Values of density of states near the Fermi level and surface energy are given for 11 films with (010) faces. All were obtained from PBEsol calculations performed with the unnamed plane-wave code.

<table>
<tr><th>crystal</th><th>crystal structure</th><th>film</th><th>DOS within 0.2 eV of the Fermi level (states/eV per atom)</th><th>surface energy (J/m²)</th></tr>
<tr><td>GaInSb2(010)</td><td>Cm</td><td>8.6 Å</td><td>0.344</td><td>0.46</td></tr>
<tr><td>Pd3P(010)</td><td>Pnma</td><td>7.4 Å</td><td>0.368</td><td>1.49</td></tr>
<tr><td>PtGe(010)</td><td>Pnma</td><td>9.2 Å</td><td>0.452</td><td>1.42</td></tr>
<tr><td>RuWO4(010)</td><td>Cmmm</td><td>13.7 Å</td><td>0.459</td><td>1.20</td></tr>
<tr><td>SiSn2Pb(010)</td><td>P2_1/m</td><td>4.4 Å</td><td>0.465</td><td>0.44</td></tr>
<tr><td>Al5FeCu4(010)</td><td>C2/m</td><td>8.0 Å</td><td>0.533</td><td>1.64</td></tr>
<tr><td>BaSrRh4Ge4(010)</td><td>C2/m</td><td>8.4 Å</td><td>0.539</td><td>1.33</td></tr>
<tr><td>Hf2Ti2NbN5(010)</td><td>Imm2</td><td>4.4 Å</td><td>0.543</td><td>1.58</td></tr>
<tr><td>TiNbSi4(010)</td><td>Amm2</td><td>5.3 Å</td><td>0.657</td><td>2.19</td></tr>
<tr><td>Al3CoRhRu(010)</td><td>Amm2</td><td>8.3 Å</td><td>0.718</td><td>2.52</td></tr>
<tr><td>VW3(010)</td><td>Cmmm</td><td>4.4 Å</td><td>1.326</td><td>3.42</td></tr>
</table>

In general, the surface energy is higher where the density of states near the Fermi level is higher. Contrary to this tendency, the surface energy of SiSn2Pb(010) (0.44 J/m²) is lower than that of Pd3P(010) (1.49 J/m²), even though the density of states near the Fermi level of SiSn2Pb(010) (0.465 states/eV per atom) is higher than that of Pd3P(010) (0.368 states/eV per atom). The surface energy ranges from 0.44 J/m² for SiSn2Pb(010) to 3.42 J/m² for VW3(010).